I've put the maximum shift of a host atom, outward shift of the neighbours and density of states near the Fermi level of 15 silicon vacancies into the table below. The figures come from PBEsol calculations run in GPAW 26.7.0.

```
crystal	crystal structure	defect	max. shift of a host atom (Å)	mean outward shift of neighbours (Å)	DOS within 0.4 eV of the Fermi level (states/eV per atom)
Si4GeSn2C5	P3m1	Si vacancy (site 1 of 4), cell of 35 atoms	0.399	-0.173	0.05
Si5Ge2C3	Imm2	Si vacancy (site 2 of 3), cell of 29 atoms	1.903	0.052	0.13
Si14GeC	P3m1	Si vacancy (site 3 of 14), cell of 47 atoms	0.652	-0.408	0.14
Si3GeC2	Pmm2	Si vacancy (site 1 of 4), cell of 23 atoms	1.887	0.019	0.14
Si2GeSn	P3m1	Si vacancy (next to 1 Si and 3 Sn), cell of 35 atoms	0.443	-0.393	0.18
Si2GeC	P3m1	Si vacancy (site 3 of 6), cell of 35 atoms	1.912	0.071	0.21
SiGeSn	P3m1	Si vacancy (next to 3 Ge and 1 Sn), cell of 23 atoms	0.985	-0.347	0.23
Al8Si3C3	C2/m	Si vacancy (7-fold site), cell of 27 atoms	0.402	-0.214	0.26
Li2Si	R-3m	Si vacancy, cell of 23 atoms	0.589	-0.336	0.27
CaSi2	CdI2 type	Si vacancy, cell of 26 atoms	0.488	-0.478	0.32
WSi2	I4/mmm	Si vacancy, −0.5% biaxial strain in the (001) plane, cell of 26 atoms	0.133	-0.017	0.33
W4Si5Ge3	Pm	Si vacancy (site 5 of 5), cell of 23 atoms	0.179	-0.031	0.35
W3MoSi6Ge2	Pm	Si vacancy (next to 2 Ge, 3 Si and 5 W), cell of 23 atoms	0.153	-0.026	0.37
NbSi2	I4/mmm	Si vacancy, cell of 26 atoms	0.118	0.016	0.42
TiSi2	Fddd	Si vacancy, cell of 35 atoms	0.112	-0.026	0.45
```

The table suggests that the density of states near the Fermi level tends to be lower in crystals whose maximum shift of a host atom is larger, at least as a rule. The Si vacancy in SiGeSn goes against this: its maximum shift of a host atom is larger than that of the Si vacancy in Si4GeSn2C5 (0.985 Å against 0.399 Å), yet its density of states near the Fermi level is higher (0.23 states/eV per atom against 0.05 states/eV per atom). Of all the crystals here, the Si vacancy in TiSi2 has the highest density of states near the Fermi level (0.45 states/eV per atom) and the Si vacancy in Si4GeSn2C5 the lowest (0.05 states/eV per atom). Averaged over the 6 crystals that contain carbon, the density of states near the Fermi level is 0.15 states/eV per atom. For the others it is 0.32 states/eV per atom.